### Calculated mean nearest-neighbour distance and density of states near the Fermi level of crystals of space group P4/mmm that contain copper

We calculated the mean nearest-neighbour distance and density of states near the Fermi level of 16 crystals of space group P4/mmm that contain copper. The method was r2SCAN+rVV10, and the program was the unnamed code. The results are in the table.

| crystal | mean nearest-neighbour distance (Å) | DOS within 0.2 eV of the Fermi level (states/eV per atom) |
|---|---|---|
| AlCuPt2 | 2.64 | 0.18 |
| AlCuPd2 | 2.62 | 0.19 |
| InCuPd2 | 2.73 | 0.21 |
| AlNi2Cu | 2.47 | 0.25 |
| ZnNiCu2 | 2.50 | 0.26 |
| Al3Cu2Ag | 2.61 | 0.31 |
| In2Cu | 2.72 | 0.33 |
| InNi2Cu | 2.59 | 0.35 |
| InCuSn2 | 3.12 | 0.40 |
| Al2CoCu | 2.47 | 0.44 |
| AlNiCu2 | 2.50 | 0.44 |
| CuW | 2.68 | 0.65 |
| Ti5Cu3 | 2.68 | 0.78 |
| Ti2CuW | 2.69 | 0.94 |
| AlCuRh2 | 2.55 | 0.94 |
| Ti3Cu2Mo | 2.65 | 1.13 |

AlCuPt2 and Ti3Cu2Mo had nearly the same mean nearest-neighbour distance, 2.64 Å and 2.65 Å. Their density of states near the Fermi level differed clearly: 0.18 states/eV per atom against 1.13 states/eV per atom. We looked for a link between mean nearest-neighbour distance and density of states near the Fermi level. The table showed none that was clear.